Maximum shift of a host atom and density of states near the Fermi level of point defects in crystals that contain titanium

Each row is one of 8 point defects in crystals that contain titanium, with its calculated maximum shift of a host atom and density of states near the Fermi level. The method was r2SCAN+D3(BJ)-ATM, and the program was the unnamed code.

<table>
<tr><th>crystal</th><th>crystal structure</th><th>defect</th><th>max. shift of a host atom (Å)</th><th>DOS within 0.4 eV of the Fermi level (states/eV per atom)</th></tr>
<tr><td>Ti6Ga2C</td><td>P4/mmm</td><td>C interstitial, cell of 37 atoms</td><td>0.15</td><td>0.81</td></tr>
<tr><td>Zr3Ti3SiGe2</td><td>P-62m</td><td>Ti vacancy, cell of 26 atoms</td><td>0.17</td><td>0.77</td></tr>
<tr><td>Ti5Ge3N</td><td>P6_3/mcm</td><td>Ti vacancy (8-fold site), cell of 35 atoms</td><td>0.11</td><td>0.58</td></tr>
<tr><td>Zr3TiTe7Se</td><td>P3m1</td><td>Ti-on-Te antisite (site 6 of 7), cell of 36 atoms</td><td>0.18</td><td>0.58</td></tr>
<tr><td>HfTiIr2Si4</td><td>Pm</td><td>Hf vacancy, cell of 31 atoms</td><td>0.31</td><td>0.47</td></tr>
<tr><td>Zr2HfTiSi4</td><td>Pm</td><td>Hf vacancy, cell of 31 atoms</td><td>0.13</td><td>0.40</td></tr>
<tr><td>ZrTi4N5</td><td>R-3m</td><td>N interstitial, cell of 41 atoms</td><td>0.65</td><td>0.37</td></tr>
<tr><td>Ti3WC4</td><td>R-3m</td><td>W-on-Ti antisite (site 2 of 2), cell of 32 atoms</td><td>0.02</td><td>0.30</td></tr>
</table>

In this table the maximum shift of a host atom neither rises nor falls with the density of states near the Fermi level in any clear way.